A computational survey of maximum shift of a host atom, density of states near the Fermi level and outward shift of the neighbours in point defects in crystals that contain tantalum

The table below summarises the maximum shift of a host atom, density of states near the Fermi level and outward shift of the neighbours of 10 point defects in crystals that contain tantalum. All values were obtained from PBE+D3(BJ) calculations performed in VASP 6.6.1.

```json
[
  {"crystal": "TaNbS4", "crystal structure": "P6_3/mmc", "defect": "Ta vacancy, cell of 35 atoms", "max. shift of a host atom (Å)": 0.13, "DOS within 0.4 eV of the Fermi level (states/eV per atom)": 0.52, "mean outward shift of neighbours (Å)": -0.005},
  {"crystal": "TaSe2", "crystal structure": "P6_3/mmc", "defect": "Ta vacancy (site 1 of 2), cell of 35 atoms", "max. shift of a host atom (Å)": 0.15, "DOS within 0.4 eV of the Fermi level (states/eV per atom)": 0.59, "mean outward shift of neighbours (Å)": -0.139},
  {"crystal": "TaMoSe2S2", "crystal structure": "P3m1", "defect": "Se vacancy (next to 3 Ta), cell of 23 atoms", "max. shift of a host atom (Å)": 0.33, "DOS within 0.4 eV of the Fermi level (states/eV per atom)": 0.23, "mean outward shift of neighbours (Å)": 0.149},
  {"crystal": "TaMoTeS3", "crystal structure": "P3m1", "defect": "S vacancy (site 3 of 3), cell of 23 atoms", "max. shift of a host atom (Å)": 0.05, "DOS within 0.4 eV of the Fermi level (states/eV per atom)": 0.59, "mean outward shift of neighbours (Å)": -0.016},
  {"crystal": "TaW3Se8", "crystal structure": "P-6m2", "defect": "W vacancy (site 1 of 2), cell of 35 atoms", "max. shift of a host atom (Å)": 0.05, "DOS within 0.4 eV of the Fermi level (states/eV per atom)": 0.44, "mean outward shift of neighbours (Å)": -0.011},
  {"crystal": "TaSn3Se8", "crystal structure": "P2/m", "defect": "Ta-on-Sn antisite (site 1 of 2), cell of 24 atoms", "max. shift of a host atom (Å)": 0.31, "DOS within 0.4 eV of the Fermi level (states/eV per atom)": 0.32, "mean outward shift of neighbours (Å)": -0.142},
  {"crystal": "TaMoSe3S", "crystal structure": "P3m1", "defect": "Ta vacancy, cell of 23 atoms", "max. shift of a host atom (Å)": 0.08, "DOS within 0.4 eV of the Fermi level (states/eV per atom)": 0.25, "mean outward shift of neighbours (Å)": -0.004},
  {"crystal": "TaSnSe2S2", "crystal structure": "P3m1", "defect": "S vacancy (next to 3 Ta), cell of 23 atoms", "max. shift of a host atom (Å)": 0.43, "DOS within 0.4 eV of the Fermi level (states/eV per atom)": 0.27, "mean outward shift of neighbours (Å)": 0.405},
  {"crystal": "ZrHfTa2S8", "crystal structure": "P2/m", "defect": "Zr-on-Ta antisite (site 2 of 2), cell of 24 atoms", "max. shift of a host atom (Å)": 0.07, "DOS within 0.4 eV of the Fermi level (states/eV per atom)": 0.30, "mean outward shift of neighbours (Å)": 0.061},
  {"crystal": "TaW2MoSe8", "crystal structure": "Pmm2", "defect": "W vacancy (site 1 of 2), cell of 23 atoms", "max. shift of a host atom (Å)": 0.12, "DOS within 0.4 eV of the Fermi level (states/eV per atom)": 0.27, "mean outward shift of neighbours (Å)": 0.021}
]
```

The density of states near the Fermi level and the outward shift of the neighbours broadly move in opposite directions: where the former is higher, the latter is usually smaller. Comparing the Ta vacancy in TaNbS4 with the Ta-on-Sn antisite in TaSn3Se8 illustrates a departure from the trend. With a density of states near the Fermi level of 0.52 states/eV per atom against 0.32 states/eV per atom, the Ta vacancy in TaNbS4 might be expected to follow the pattern, yet its outward shift of the neighbours of −0.005 Å is larger than the −0.142 Å found for the Ta-on-Sn antisite in TaSn3Se8. The tendency is broken too by the Zr-on-Ta antisite in ZrHfTa2S8 relative to the Ta vacancy in TaMoSe3S: despite the higher density of states near the Fermi level of the Zr-on-Ta antisite in ZrHfTa2S8 (0.30 states/eV per atom, against 0.25 states/eV per atom for the Ta vacancy in TaMoSe3S), the outward shift of the neighbours of the Zr-on-Ta antisite in ZrHfTa2S8 (0.061 Å) is larger than that of the Ta vacancy in TaMoSe3S (−0.004 Å). Among the 7 crystals that contain selenium, the mean density of states near the Fermi level is 0.34 states/eV per atom. The remaining crystals have a mean of 0.47 states/eV per atom.